### Point defects in crystals that contain gold: defect formation energy and density of states near the Fermi level

The table lists defect formation energy and density of states near the Fermi level for 15 point defects in crystals that contain gold, calculated with PBE in VASP.

```
crystal     crystal structure                                                       defect  defect formation energy (eV)  DOS within 0.4 eV of the Fermi level (states/eV per atom)
NaAu2             cubic Laves                                 Au vacancy, cell of 23 atoms                         0.376                                                       0.26
CuAu2                   P-3m1                             H interstitial, cell of 28 atoms                         0.511                                                       0.29
Al5Ga3Au4               P-43m                          Ga-on-Au antisite, cell of 24 atoms                         1.207                                                       0.30
Zn3Al5Au4               P-42m                             O interstitial, cell of 25 atoms                        −2.123                                                       0.32
Cu2Au               CdI2 type                          Cu-on-Au antisite, cell of 27 atoms                        −0.062                                                       0.33
Au3Pd              Cu3Au type                          Au-on-Pd antisite, cell of 32 atoms                        −0.159                                                       0.35
Cu3AuSn4                 P2/m            Sn-on-Cu antisite (site 1 of 3), cell of 32 atoms                         0.805                                                       0.37
CuAuSn2                    R3                   Cu vacancy (site 3 of 3), cell of 23 atoms                         0.261                                                       0.38
MnAu2                  I4/mmm                          Au-on-Mn antisite, cell of 27 atoms                         0.993                                                       0.40
InAu2SnSb2                R3m                          Au-on-Sn antisite, cell of 24 atoms                         0.132                                                       0.41
CuAuSnBi                 P3m1                                 Cu vacancy, cell of 35 atoms                         0.038                                                       0.42
Ta5AuS                  F-43m                             S interstitial, cell of 29 atoms                        −0.051                                                       0.58
Zr3Au                   Pm-3n                             C interstitial, cell of 33 atoms                         1.195                                                       0.97
Au3Pt5                 I4/mmm  Pt-on-Au antisite (next to 4 Au and 8 Pt), cell of 32 atoms                        −0.121                                                       0.98
Ti6AgAu                 Fm-3m                                 Ag vacancy, cell of 31 atoms                         2.296                                                       1.66
```

Sorting the entries by density of states near the Fermi level does not produce any recognizable order in defect formation energy. Density of states near the Fermi level ranges from 0.26 states/eV per atom for the Au vacancy in NaAu2 to 1.66 states/eV per atom for the Ag vacancy in Ti6AgAu.